Fermi velocity and volume per atom of crystals of space group P3m1

Using the unnamed code with r2SCAN+SOC, I calculated the Fermi velocity and volume per atom of 13 crystals of space group P3m1, as listed below.

```
crystal  mean Fermi velocity (×10⁵ m/s)  volume per atom (Å³)
AlWN2                               2.4                  11.1
TiWC                                2.3                  12.5
HfWN2                               2.1                  13.1
TiTaC                               2.9                  13.4
Si2GeC                              4.6                  15.2
Ti2AlRu                             2.8                  15.7
Ti2AlPt                             2.6                  16.0
Ti2AlAg                             2.9                  16.8
Ta2GeC                              4.1                  17.0
NiTeSe                              5.0                  20.8
PdTeSe                              5.6                  22.6
PtTeSe                              4.3                  23.9
InBSb2                              4.2                  26.0
```

In terms of volume per atom, InBSb2 was at the top with 26.0 Å³ and AlWN2 at the bottom with 11.1 Å³. There was a general tendency for a larger volume per atom to go with a higher Fermi velocity.

Ti2AlAg and Si2GeC did not fit this. The volume per atom of Ti2AlAg was larger (16.8 Å³ against 15.2 Å³), but its Fermi velocity was lower, 2.9 ×10⁵ m/s against 4.6 ×10⁵ m/s. Down one group, the volume per atom increased at each step, as the series NiTeSe 20.8 Å³, PdTeSe 22.6 Å³, PtTeSe 23.9 Å³ showed. I split the table into the 3 crystals that contain selenium and the remainder. The mean volume per atom was 22.4 Å³ for the first group and 15.7 Å³ for the second.